### Table of density and maximum zone-centre phonon frequency without LO shift for crystals that contain nitrogen

Calculated values only: density and maximum zone-centre phonon frequency without LO shift of 6 crystals that contain nitrogen, obtained with VASP at the r2SCAN+rVV10 level. The column for mean atomic mass is taken from the formula of each crystal.

| crystal | structure | density (g/cm³) | max. phonon at Γ, no LO shift (cm⁻¹) | mean atomic mass (u) |
|---|---|---|---|---|
| HfBrN | R-3m | 8.28 | 620.83 | 90.80 |
| HfNCl | R-3m | 7.52 | 642.68 | 75.98 |
| InN | rock salt | 8.53 | 296.55 | 64.41 |
| MgSnN2 | P3m1 | 5.09 | 670.27 | 42.76 |
| GaN | P-6m2 | 5.28 | 737.16 | 41.87 |
| AlN | P-6m2 | 2.88 | 879.82 | 20.49 |

Broadly, where the density is higher, the maximum zone-centre phonon frequency without LO shift is lower. Compare GaN with MgSnN2. The density of GaN is 5.28 g/cm³, that of MgSnN2 5.09 g/cm³, and yet the maximum zone-centre phonon frequency without LO shift of GaN (737.16 cm⁻¹) is higher than that of MgSnN2 (670.27 cm⁻¹). Of all entries, InN has the highest density (8.53 g/cm³) and AlN the lowest (2.88 g/cm³).